# Outward shift of the neighbours and maximum shift of a host atom of point defects in crystals that contain gold

The following 20 point defects in crystals that contain gold are listed with their outward shift of the neighbours and maximum shift of a host atom, as calculated in UPET with PET-OMat-S.

| crystal | crystal structure | defect | mean outward shift of neighbours (Å) | max. shift of a host atom (Å) |
|---|---|---|---|---|
| LaAu2Si2 | I4/mmm | La-on-Au antisite, cell of 25 atoms | 0.241 | 0.242 |
| InAuSe2 | – | Au-on-Se antisite (4-fold site), sheet, cell of 36 atoms | 0.158 | 0.239 |
| BaCaAu2Si2 | Pmm2 | Ca vacancy, cell of 23 atoms | 0.138 | 0.280 |
| Zr4CoAu | I422 | Zr-on-Co antisite, cell of 24 atoms | 0.137 | 0.160 |
| CoAuAs2 | P-3m1 | As vacancy, cell of 35 atoms | 0.111 | 0.238 |
| In4AuPt | R-3m | Au-on-Pt antisite, cell of 24 atoms | 0.057 | 0.058 |
| GaAuO2 | P6_3/mmc | Ga-on-Au antisite, cell of 32 atoms | 0.057 | 0.057 |
| Sc2Au2GeSn | P-4m2 | Sc vacancy (site 1 of 2), cell of 23 atoms | 0.054 | 0.101 |
| MnAuSn | half-Heusler | Mn vacancy, cell of 23 atoms | 0.018 | 0.018 |
| K3AuGe4 | Pmmn | Au-on-Ge antisite (site 2 of 2), cell of 32 atoms | -0.024 | 0.533 |
| AgAu2Pt3 | Amm2 | Au vacancy (site 1 of 2), cell of 35 atoms | -0.057 | 0.098 |
| AuSb2 | Pa-3 | Au-on-Sb antisite, cell of 24 atoms | -0.058 | 0.368 |
| Cu2AuSn3 | P6_3/mmc | Au vacancy, cell of 35 atoms | -0.071 | 0.073 |
| Cu3Au | Cu3Au type | Au vacancy, cell of 31 atoms | -0.077 | 0.077 |
| Au2Pb | cubic Laves | Au vacancy, cell of 23 atoms | -0.100 | 0.107 |
| Au5Sb | R32 | Sb vacancy, cell of 23 atoms | -0.103 | 0.124 |
| Co3Au | Cu3Au type | Au vacancy, cell of 31 atoms | -0.106 | 0.106 |
| Y2CuAuSb4 | P-4m2 | Au-on-Sb antisite (site 3 of 3), cell of 32 atoms | -0.158 | 0.166 |
| CoAuSi2 | Pmn2_1 | Au vacancy, cell of 31 atoms | -0.191 | 0.499 |
| Li2CdAu | Heusler | Cd vacancy, cell of 31 atoms | -0.211 | 0.211 |

No clear connection between outward shift of the neighbours and maximum shift of a host atom is apparent here. Of the crystals listed, 3 contain antimony. Their mean outward shift of the neighbours is -0.106 Å, against 0.008 Å for the others. The La-on-Au antisite in LaAu2Si2 has the largest outward shift of the neighbours in the table (0.241 Å), the Cd vacancy in Li2CdAu the smallest (-0.211 Å).